**Summary of bulk modulus, minimum optical phonon frequency, Young's modulus and lattice parameter a for crystals of space group Imm2 that contain arsenic**

Listed below are 13 crystals of space group Imm2 that contain arsenic together with their bulk modulus, minimum optical phonon frequency, Young's modulus and lattice parameter a. These values were obtained from GFN1-xTB calculations in tblite.

```
crystal     bulk modulus (GPa)  min. optical phonon at Γ (cm⁻¹)  Young's modulus (GPa)   a (Å)
AlGa4As5                  54.0                               51                  72.35  4.0606
In5AsP4                   64.5                               36                  62.26  4.2350
Al3Ga2As4P                64.0                               52                  79.34  3.9927
Al5AsP4                   69.3                               75                  92.87  3.9310
Ga3In2AsP4                70.1                               49                  84.84  4.0756
AlIn4AsP4                 66.3                               26                  62.47  4.1875
Ga5As4N                   61.2                               53                  83.11  3.9742
Al2GaAs3                  62.9                               61                  74.61  3.9946
Al3AsP2                   69.4                               88                  90.69  3.9283
Ga5AsP4                   66.5                               64                  94.55  4.0089
B5SbAs2P2                151.6                               90                 279.89  3.3426
GaIn4AsP4                 66.7                               30                  65.45  4.1746
AlGa2As3                  58.7                               60                  73.38  4.0418
```

The data indicate that lattice parameter a and minimum optical phonon frequency tend to move in opposite directions. A larger lattice parameter a is mostly accompanied by a lower minimum optical phonon frequency. The tendency is not followed by Ga5AsP4 and Ga5As4N. Here Ga5AsP4 has the larger lattice parameter a, 4.0089 Å compared with 3.9742 Å, while its minimum optical phonon frequency of 64 cm⁻¹ is higher than the value of 53 cm⁻¹ for Ga5As4N. A further exception concerns AlGa2As3 and Al3Ga2As4P: AlGa2As3 has the larger lattice parameter a (4.0418 Å against 3.9927 Å), yet its minimum optical phonon frequency (60 cm⁻¹) is higher than that of Al3Ga2As4P (52 cm⁻¹). The minimum optical phonon frequency ranges from 26 cm⁻¹ for AlIn4AsP4 to 90 cm⁻¹ for B5SbAs2P2.